Computed change in volume per atom and distance to the site's neighbours for point defects in crystals that contain cadmium

Each row of the table is one of 14 point defects in crystals that contain cadmium, and the columns give the change in volume per atom and distance to the site's neighbours. These values were obtained by calculation with SevenNet-0 in SevenNet.

```
crystal       crystal structure                      defect  change in volume (%)  mean distance to neighbours (Å)
CdPbTeS                     R3m                    14.3% As                  0.65                             2.94
Cd3TeSe2                 Cmc2_1  Cl-doped, cell of 36 atoms                  0.59                             2.90
Cd2HgTe3                     Pm  In-doped, cell of 24 atoms                  0.49                             2.90
ZnCd3HgSe5                   Cm  Bi-doped, cell of 40 atoms                  1.28                             2.80
ZnCdTeSe                    R3m  In-doped, cell of 28 atoms                  0.25                             2.74
CdS2                       Pa-3                    6.25% Cl                  1.52                             2.69
MgCd2Se3                 Cmc2_1  In-doped, cell of 24 atoms                  0.96                             2.68
ZnCdO2                      R3m  Cl-doped, cell of 28 atoms                  3.82                             2.55
ZnCd4Se5                  I-4m2                        4% P                 -0.15                             2.50
Zn2CdS3                    P3m1                     3.7% As                  0.55                             2.47
MgCd4O5                    C2/m  Au-doped, cell of 30 atoms                  0.94                             2.37
CdAg2SnSe2S2               Fmm2   O-doped, cell of 32 atoms                 -2.19                             2.32
Cd2Ag3BiO6                 C2/m   H-doped, cell of 36 atoms                  0.08                             2.26
Na2CdSiO4                C222_1  In-doped, cell of 32 atoms                  4.33                             2.06
```

For change in volume per atom, the table runs from -2.19 % for O-doped CdAg2SnSe2S2 up to 4.33 % for In-doped Na2CdSiO4. It is worth checking whether change in volume per atom and distance to the site's neighbours are related. In this table they show no clear connection.